Mean nearest-neighbour distance and density: calculated values for crystals of space group Pm

The table lists the mean nearest-neighbour distance and density of 9 crystals of space group Pm, calculated with SevenNet-0+D3(BJ) in SevenNet. Unlike the calculated properties, the mean atomic mass requires nothing beyond the formula.

| crystal | mean nearest-neighbour distance (Å) | mean atomic mass (u) | density (g/cm³) |
|---|---|---|---|
| CsLiH2O2 | 1.461 | 29 | 3.094 |
| ZnBe3SeO3 | 1.735 | 27 | 4.101 |
| MgHg3S4 | 2.502 | 94 | 6.244 |
| Bi4Sb4Te3Se3S6 | 2.773 | 107 | 6.545 |
| MgHg3Te4 | 2.807 | 142 | 6.800 |
| MgHg3Se4 | 2.624 | 118 | 6.816 |
| CaHfTiPbO6 | 2.031 | 57 | 7.143 |
| Hf2SiSnO8 | 1.952 | 53 | 7.755 |
| MgHg3O4 | 2.121 | 86 | 8.792 |

Of the crystals listed, MgHg3Te4 has the largest mean nearest-neighbour distance, 2.807 Å, and CsLiH2O2 has the smallest, 1.461 Å. Crystals with a larger mean nearest-neighbour distance tend to have a higher mean atomic mass. The tendency does not hold for ZnBe3SeO3 and CsLiH2O2. The mean nearest-neighbour distance of ZnBe3SeO3, 1.735 Å, is larger than that of CsLiH2O2, 1.461 Å, but its mean atomic mass, 27 u, is lower than the 29 u of CsLiH2O2. Such calculations leave open whether all these crystals can be made. Several of them exist only on paper.